Using VASP at the rMS-RPBEl level, the band gap, density and mean nearest-neighbour distance were obtained for 13 crystals that contain selenium. They are listed below. Unlike the other columns, the mean atomic mass comes directly from the formula.

```
crystal       structure  band gap (eV)  mean atomic mass (u)  density (g/cm³)  mean nearest-neighbour distance (Å)
AlAgSeS      I2_12_12_1           1.87                 61.47              4.4                                 2.39
Al2Ag2Se3S           C2           1.70                 67.33              4.6                                 2.41
NiSe2              Pnnm           0.00                 72.21              6.7                                 2.43
PdSe2              Pa-3           0.00                 88.12              7.3                                 2.48
PdSe2              Pnnm           0.00                 88.12              7.1                                 2.49
PtSe2              Pnnm           0.00                117.67              9.4                                 2.52
Bi2SeO2          I4/mmm           0.52                105.79              9.3                                 2.53
PtSe2              Pa-3           0.00                117.67             10.0                                 2.54
NbSe          NiAs type           0.00                 85.94              8.1                                 2.63
Sc3AgAs2Se2       P-4m2           1.25                 68.82              4.0                                 2.64
CdSe          rock salt           0.00                 95.69              6.8                                 2.86
CdPbSe2          P4/mmm           0.00                119.39              7.4                                 2.99
PbSe          rock salt           0.52                143.09              8.0                                 3.10
```

The extremes of mean nearest-neighbour distance are PbSe with 3.10 Å and AlAgSeS with 2.39 Å. There is a general tendency for the mean nearest-neighbour distance to increase with the mean atomic mass. PtSe2 (Pnnm) and Sc3AgAs2Se2 go against this: PtSe2 (Pnnm) has the higher mean atomic mass (117.67 u against 68.82 u), yet its mean nearest-neighbour distance is smaller (2.52 Å against 2.64 Å).